The table lists the density, bulk modulus and shear modulus of 13 crystals of four elements, all calculated with SevenNet-l3i5 in SevenNet.

\begin{tabular}{lrrrr}
\hline
crystal & structure & density (g/cm³) & bulk modulus (GPa) & shear modulus (GPa) \\
\hline
Hf2Ta3NbN6 & P-6m2 & 13.4 & 295 & 139.34 \\
Y2ScInN4 & I4/mmm & 6.0 & 155 & 92.25 \\
Al4CN2O & I-42m & 3.1 & 171 & 87.12 \\
MnCoNiPt & Pmm2 & 12.0 & 192 & 85.29 \\
Ir2RuWO8 & Pmmm & 9.8 & 236 & 80.80 \\
Ta3W3C2N & P3 & 16.0 & 246 & 77.11 \\
GaB2SbP2 & P3m1 & 4.6 & 88 & 54.98 \\
MgPbSb4O12 & P-31m & 6.1 & 99 & 48.10 \\
La2ScAlO6 & Cm & 4.8 & 113 & 45.72 \\
Co3PtSi3Ge & R3 & 9.0 & 207 & 45.48 \\
AlGa3Pb2O8 & P1 & 5.9 & 58 & 30.78 \\
ZnCu2GeTe4 & Aem2 & 5.7 & 45 & 15.38 \\
MgZn2Cd3Te6 & P31m & 5.1 & 37 & 13.29 \\
\hline
\end{tabular}

The density and the bulk modulus mostly go up together in this table. The tendency fails for AlGa3Pb2O8 against Al4CN2O: the density of AlGa3Pb2O8 is higher (5.9 g/cm³ versus 3.1 g/cm³), and still its bulk modulus is lower (58 GPa versus 171 GPa). On average, the density is 4.6 g/cm³ for the 3 crystals that contain aluminium and 8.8 g/cm³ for the others.